# Calculated distance to the site's neighbours and change in volume per atom for point defects in crystals that contain antimony

For 16 point defects in crystals that contain antimony I calculated the distance to the site's neighbours and change in volume per atom with LDA in VASP. The results are in the table that follows.

| crystal | crystal structure | defect | mean distance to neighbours (Å) | change in volume (%) |
|---|---|---|---|---|
| NiSnSb2 | R3m | Fe-doped, cell of 28 atoms | 2.4284 | -1.80 |
| Ga3Sb2As | P3m1 | S-doped, +3% biaxial strain in the (0001) plane, cell of 24 atoms | 2.5095 | -1.61 |
| Sb | R-3m | 1.85% As | 3.0079 | -0.91 |
| SrAlAg2Sb | I4mm | La-doped, cell of 25 atoms | 3.4871 | -0.68 |
| Al2In2Sb3As | R3m | Cd-doped, cell of 32 atoms | 2.7030 | -0.54 |
| In4Sb2AsP | I-4 | Sn-doped, cell of 32 atoms | 2.7447 | -0.48 |
| Pt5SiSb | P4/mmm | 10% Ir | 2.4675 | -0.46 |
| AlInSbAs | P3m1 | Sn-doped, cell of 36 atoms | 2.6688 | -0.40 |
| In2SbP | P3m1 | Ge-doped, +0.5% biaxial strain in the (0001) plane, cell of 36 atoms | 2.5775 | -0.27 |
| GaInSbAs | P3m1 | Ge-doped, cell of 36 atoms | 2.5254 | -0.27 |
| LaPd2Sb2 | P4/nmm | Ca-doped, cell of 30 atoms | 3.5285 | -0.15 |
| MnRu2Sb | Heusler | Fe-doped, cell of 32 atoms | 2.6385 | -0.11 |
| B3SbAs2 | Imm2 | Ge-doped, cell of 30 atoms | 2.0792 | -0.04 |
| Ga3InSb4 | R3m | Hg-doped, cell of 32 atoms | 2.7187 | 0.76 |
| Ga2InSb3 | I-4m2 | Sn-doped, cell of 30 atoms | 2.8102 | 1.04 |
| AlInSbN | R3m | O-doped, cell of 28 atoms | 1.7815 | 1.09 |

I see no clear relation between change in volume per atom and distance to the site's neighbours in this table. Crystals that contain indium (8 of them) average 0.12 % in change in volume per atom, while the remaining ones average -0.72 %.